# Calculated band gaps of crystals of space group Amm2 that contain germanium

The following table gives the band gaps of 10 crystals of space group Amm2 that contain germanium, as calculated with LDA in SIESTA. The crystal structures had been relaxed beforehand with PBEsol. Unlike the other columns, the mean atomic mass was derived from the formula of each crystal rather than calculated.

| crystal | mean atomic mass (u) | band gap (eV) |
|---|---|---|
| Hf3GeO8 | 61.3 | 2.337 |
| HfTiGe2 | 92.9 | 0.000 |
| Sr2ZrGeO6 | 43.5 | 2.149 |
| Ca2ZrGeO6 | 34.0 | 2.716 |
| ZrGePb2O6 | 67.4 | 2.295 |
| W2Si3Ge | 87.4 | 0.000 |
| WMoSi3Ge | 72.8 | 0.000 |
| HfGe3O8 | 43.7 | 1.651 |
| CoPd5Si2Ge | 80.0 | 0.000 |
| Ba2ZrGeO6 | 53.5 | 1.918 |

A tendency was apparent for the band gap to be smaller in crystals whose mean atomic mass was higher. A comparison of ZrGePb2O6 and HfGe3O8 gave a contrary result: ZrGePb2O6 had a higher mean atomic mass (67.4 u, against 43.7 u for HfGe3O8), but its band gap was larger (2.295 eV, against 1.651 eV).